So what's in the table: 11 films with (010) faces that contain phosphorus, with electron affinity and mean nearest-neighbour distance for each, worked out using r2SCAN in the unnamed plane-wave code.

| crystal | crystal structure | film | electron affinity (eV) | mean nearest-neighbour distance (Å) |
|---|---|---|---|---|
| In3AsP2(010) | Imm2 | 6.3 Å | 4.5 | 2.5564 |
| ZnSnAsP(010) | Cc | 12.2 Å | 4.4 | 2.4211 |
| MgGeP2(010) | Pna2_1 | 12.2 Å | 4.0 | 2.3425 |
| In5AsP3N(010) | Imm2 | 4.1 Å | 4.4 | 2.3832 |
| Sr2ZnBiP(010) | P2_1/m | 4.5 Å | 2.7 | 2.5525 |
| AlGaIn2P4(010) | Cm | 4.0 Å | 3.6 | 2.3441 |
| Nb4As3P(010) | Cm | 3.4 Å | 4.8 | 2.4622 |
| Al5As2P3(010) | Imm2 | 9.8 Å | 4.5 | 2.3721 |
| SrCaZn4P4(010) | C2/m | 4.0 Å | 2.5 | 2.4517 |
| Al6SbAs3P2(010) | Cm | 12.1 Å | 3.7 | 2.3957 |
| NiAsP(010) | Pca2_1 | 5.6 Å | 4.7 | 2.2159 |

Between mean nearest-neighbour distance and electron affinity there's no clear relation in this table. The mean nearest-neighbour distance of In3AsP2(010) is 2.5564 Å, that of Sr2ZnBiP(010) is 2.5525 Å, so hardly any difference. Their electron affinity, though, is 4.5 eV versus 2.7 eV.